## Calculation record: transverse speed of sound, heat capacity at 300 K, bulk modulus and Grüneisen parameter of crystals of space group Pnma

Listed below are 16 crystals of space group Pnma with their transverse speed of sound, heat capacity at 300 K, bulk modulus and Grüneisen parameter, calculated in VASP 6.6.1 at the PBEsol level.

| crystal | transverse speed of sound (km/s) | isobaric heat capacity at 300 K (J/(K·mol of atoms)) | bulk modulus (GPa) | Grüneisen parameter at 300 K |
|---|---|---|---|---|
| MoP | 4.102 | 22.2 | 222 | 1.61 |
| ZrPtSi | 3.195 | 22.8 | 200 | 1.94 |
| TiPtSi | 3.189 | 22.3 | 206 | 1.85 |
| HfFeSi | 3.183 | 22.5 | 198 | 1.47 |
| HfPdSi | 3.044 | 22.9 | 186 | 1.85 |
| PdSi | 2.959 | 23.1 | 172 | 1.74 |
| HfRuSi | 2.869 | 22.9 | 209 | 1.56 |
| HfPtSi | 2.809 | 23.0 | 210 | 2.00 |
| Mg2Ge | 2.720 | 24.2 | 55 | 1.69 |
| CuAsS | 2.507 | 23.1 | 79 | 0.96 |
| LaGe | 2.459 | 25.1 | 71 | 1.42 |
| AlPt | 2.234 | 23.4 | 162 | 1.57 |
| Sr2Ge | 2.025 | 24.9 | 30 | 1.24 |
| Ba2Si | 1.688 | 24.6 | 26 | 1.05 |
| PbCl2 | 1.319 | 25.0 | 29 | 1.39 |
| TlAgS | 1.208 | 24.4 | 31 | 0.87 |

Of all entries, MoP has the highest transverse speed of sound (4.102 km/s) and TlAgS the lowest transverse speed of sound (1.208 km/s). As a tendency, the crystals with the higher transverse speeds of sound have the lower heat capacities at 300 K.

The tendency does not hold for LaGe compared with TlAgS. Although the transverse speed of sound of LaGe is higher, at 2.459 km/s against 1.208 km/s, its heat capacity at 300 K of 25.1 J/(K·mol of atoms) is higher than the 24.4 J/(K·mol of atoms) of TlAgS. Replacing one element by the next one down its group gives the series TiPtSi 3.189 km/s, ZrPtSi 3.195 km/s, HfPtSi 2.809 km/s. The transverse speed of sound does not change in one direction along it.